### Crystals of three elements and their calculated volume per atom, transverse speed of sound and elastic constant C13

All volume per atom, transverse speed of sound and elastic constant C13 values for the 16 crystals of three elements below were calculated in UPET at the PET-OMAD-S level.

| crystal | structure | volume per atom (Å³) | transverse speed of sound (km/s) | C13 (GPa) |
|---|---|---|---|---|
| Hg4Te3Se | R3m | 33.2 | 1.20 | 30.3 |
| Hg5Te4Se | I4/mmm | 26.3 | 1.28 | 27.9 |
| InTlS2 | I4/mcm | 24.8 | 1.47 | 16.1 |
| Rb3TaO8 | I-42m | 16.5 | 1.52 | 20.3 |
| LuYIn6 | P4/mmm | 23.5 | 1.73 | 49.4 |
| BaBrF | P4/nmm | 24.6 | 1.80 | 31.9 |
| MgZn2Te3 | I-4m2 | 29.7 | 1.89 | 35.8 |
| Ga2In5Sb7 | R3m | 32.9 | 1.94 | 25.4 |
| BaGeF6 | R-3m | 13.8 | 2.26 | 27.9 |
| LiPF6 | R-3 | 11.3 | 2.47 | 13.0 |
| PtWMo2 | P4/mmm | 15.2 | 2.66 | 266.5 |
| AlMoN2 | P3m1 | 11.0 | 2.75 | 142.6 |
| LiNbO3 | R-3 | 11.0 | 2.88 | 22.3 |
| Mg4GaSb | R-3m | 23.9 | 2.88 | 25.6 |
| Al2In3P5 | I-4m2 | 23.3 | 2.95 | 56.9 |
| SiGe3S8 | R-3m | 18.3 | 3.37 | 25.3 |

No evident connection between the elastic constant C13 and the transverse speed of sound emerges from these data. Although the elastic constant C13 of Ga2In5Sb7 (25.4 GPa) is almost equal to that of Mg4GaSb (25.6 GPa), their transverse speeds of sound differ markedly, at 1.94 km/s and 2.88 km/s. Among the entries, PtWMo2 has the highest elastic constant C13 at 266.5 GPa, while LiPF6 has the lowest, at 13.0 GPa.